### Cadmium-doped crystals: maximum atomic spin moment, substitution energy and maximum gap near the Fermi level

Below are the maximum atomic spin moment, substitution energy and maximum gap near the Fermi level of 15 cadmium-doped crystals. All values were calculated with PBE in VASP 6.6.1.

```
crystal,crystal structure,defect,max. spin moment of an atom (μB),substitution energy (eV),max. gap near the Fermi level (eV)
YAgO2,P6_3/mmc,"Cd-doped, +1.2% biaxial strain in the (0001) plane, cell of 32 atoms",0.160,0.52,1.799
NaCrO2,C2/m,"Cd-doped, cell of 32 atoms",2.872,3.49,0.769
LuScSi2O7,C2,"Cd-doped, cell of 44 atoms",0.118,8.05,4.440
Al3InO6,R3,"Cd-doped, cell of 40 atoms",0.100,2.92,3.319
ScAlIn2O6,R3,"Cd-doped, cell of 40 atoms",0.099,6.87,2.036
Al3InN4,P-43m,"Cd-doped, cell of 32 atoms",0.112,2.40,2.100
Sc2GaInO6,R3,"Cd-doped, cell of 40 atoms",0.099,3.70,2.737
RbAlF4,P4/mbm,"Cd-doped, cell of 24 atoms",0.197,8.45,5.690
GaIn3O6,R3,"Cd-doped, cell of 40 atoms",0.103,3.55,0.856
Y3ScO6,R3,"Cd-doped, cell of 30 atoms",0.115,7.91,3.908
NaF,rock salt,"Cd-doped, cell of 32 atoms",0.316,3.73,4.114
NaLiN2O6,R-3,"Cd-doped, cell of 40 atoms",0.086,3.42,2.516
InAlN2,Pmc2_1,"Cd-doped, +0.8% biaxial strain in the (001) plane, cell of 32 atoms",0.182,2.17,1.079
Al2O3,R3m,"Cd-doped, cell of 35 atoms",0.196,8.08,3.389
NaTiCu3Se4,P-43m,"Cd-doped, cell of 36 atoms",0.155,2.29,0.720
```

Crystals with a higher substitution energy mostly have a larger maximum gap near the Fermi level as well. An exception is Cd-doped ScAlIn2O6, whose substitution energy of 6.87 eV is higher than that of Cd-doped Al3InO6 (2.92 eV), while its maximum gap near the Fermi level, 2.036 eV, is smaller than that of Cd-doped Al3InO6, 3.319 eV. The energies listed are for neutral defects, taking the pure elements as the source and sink of atoms.